This memo collects calculated volume per atom and density for 8 crystals of space group P4/mmm. The calculations were run with PBEsol in Quantum ESPRESSO. The mean atomic mass is taken from the formula of each crystal and was not calculated.

```
crystal    mean atomic mass (u)  volume per atom (Å³)  density (g/cm³)
HfTiSn2O6                  56.0                12.819            7.251
ScZrRu2                    84.6                16.331            8.600
HfPt                      186.8                17.605           17.619
Ni6PdPt                    81.7                11.604           11.692
Fe6CoPd5                   77.2                12.832            9.987
Ti2AlCu                    46.6                14.620            5.289
KZr2AlO6                   34.5                13.326            4.293
Sr2ZrTiS6                  50.7                22.664            3.712
```

The mean atomic mass and the density mostly move in the same direction. A crystal with a higher mean atomic mass usually also has a higher density. One exception: ScZrRu2 has a higher mean atomic mass than Ni6PdPt (84.6 u against 81.7 u), while the density of ScZrRu2 is lower (8.600 g/cm³ against 11.692 g/cm³).

ScZrRu2 has heavier atoms than Ni6PdPt, which on its own would raise its density. Its atoms, however, take up more room: 16.331 Å³ per atom for ScZrRu2 against 11.604 Å³ for Ni6PdPt. Because density is the ratio of mass to volume per atom, the volume difference decides the comparison. Taking the 3 crystals that contain titanium as one group, their mean density is 5.417 g/cm³. The remaining crystals have a mean of 10.438 g/cm³. Of the crystals in the table, HfPt has the highest density, at 17.619 g/cm³, and Sr2ZrTiS6 has the lowest, at 3.712 g/cm³.